This table lists the net spin moment per atom and band gap of 11 crystals of space group R-3m. We calculate all values with HSE06 in the unnamed code. A prior relaxation with PBE provides the crystal structures for these calculations.

<table>
<tr><th>crystal</th><th>net moment per atom (μB)</th><th>band gap (eV)</th></tr>
<tr><td>K4MnPtF12</td><td>0.167</td><td>4.2</td></tr>
<tr><td>Li2MgMn3O8</td><td>0.643</td><td>3.4</td></tr>
<tr><td>VAuO2</td><td>0.257</td><td>0.0</td></tr>
<tr><td>CaLi2Mn3O8</td><td>0.643</td><td>3.4</td></tr>
<tr><td>NiO</td><td>0.000</td><td>4.4</td></tr>
<tr><td>K4CrPtF12</td><td>0.111</td><td>0.0</td></tr>
<tr><td>Li2Mn3CoO8</td><td>0.571</td><td>0.0</td></tr>
<tr><td>Mn3Cr3O8</td><td>1.643</td><td>0.0</td></tr>
<tr><td>Li2Mn3NiO8</td><td>0.786</td><td>2.1</td></tr>
<tr><td>Rb4CrPtF12</td><td>0.111</td><td>0.0</td></tr>
<tr><td>Li4MnCo3O8</td><td>0.125</td><td>0.0</td></tr>
</table>

- At 1.643 μB, the net spin moment per atom of Mn3Cr3O8 is the largest in the table. NiO sits at the other end with 0.000 μB.
- We see no clear link between the net spin moment per atom and the band gap across this table.
- The mean net spin moment per atom is 0.654 μB among the 7 crystals that contain manganese and 0.120 μB among the others.